Crystals that contain antimony: shear modulus, formation energy, mean nearest-neighbour distance and Debye temperature

We calculated shear modulus, formation energy, mean nearest-neighbour distance and Debye temperature for 19 crystals that contain antimony with PET-OMAD-S, running UPET 0.3.1. The values follow.

\begin{tabular}{lrrrrr}
\hline
crystal & structure & shear modulus (GPa) & formation energy (eV/atom) & mean nearest-neighbour distance (Å) & elastic Debye temperature (K) \\
\hline
GaBSbAs & Immm & 25.94 & 0.7286 & 2.5253 & 258 \\
AuSbS2 & R-3m & 10.31 & -0.0553 & 2.6847 & 142 \\
In5Sb4P & R3m & 20.35 & -0.0671 & 2.7338 & 199 \\
Ga3In5Sb5P3 & Pm & 22.61 & -0.1002 & 2.5602 & 223 \\
GaAlSb2 & P-4m2 & 27.86 & -0.1182 & 2.6530 & 257 \\
Al2In2Sb3As & Pmm2 & 23.74 & -0.1275 & 2.6472 & 233 \\
Al2In2Sb3As & Fmm2 & 24.31 & -0.1345 & 2.6017 & 236 \\
Ga5Sb4As & R3m & 27.24 & -0.1446 & 2.5842 & 244 \\
Al3Ga2Sb4As & Imm2 & 28.76 & -0.1532 & 2.6043 & 271 \\
AlInSbP & Cm & 24.44 & -0.1675 & 2.5216 & 258 \\
GaIn3SbAs2P & Pm & 25.18 & -0.1696 & 2.5332 & 238 \\
AgSbSeS & R3m & 21.04 & -0.1835 & 2.7346 & 216 \\
In3AgSbAsSe2 & Pm & 17.13 & -0.2298 & 2.6408 & 188 \\
Al2In3SbP4 & Cm & 31.22 & -0.2585 & 2.4607 & 307 \\
Mg2Sb & I4/mmm & 16.92 & -0.3056 & 2.9276 & 239 \\
In2Pt8Sb & P4/mmm & 57.11 & -0.3448 & 2.7539 & 239 \\
Al2Ga2SbN3 & Pm & 34.07 & -0.4764 & 1.9690 & 355 \\
LiLaCdSbAs & Pmmm & 22.23 & -0.6492 & 2.8585 & 216 \\
Ca2Sb & I4/mmm & 26.69 & -0.9184 & 3.1712 & 284 \\
\hline
\end{tabular}

Broadly, Debye temperature rises with shear modulus. The tendency fails for In2Pt8Sb and Ca2Sb: shear modulus 57.11 GPa against 26.69 GPa, Debye temperature 239 K against 284 K. The crystal with the higher shear modulus, In2Pt8Sb, has the lower Debye temperature. At the ends of the Debye temperature range stand AuSbS2, with 142 K, and Al2Ga2SbN3, with 355 K.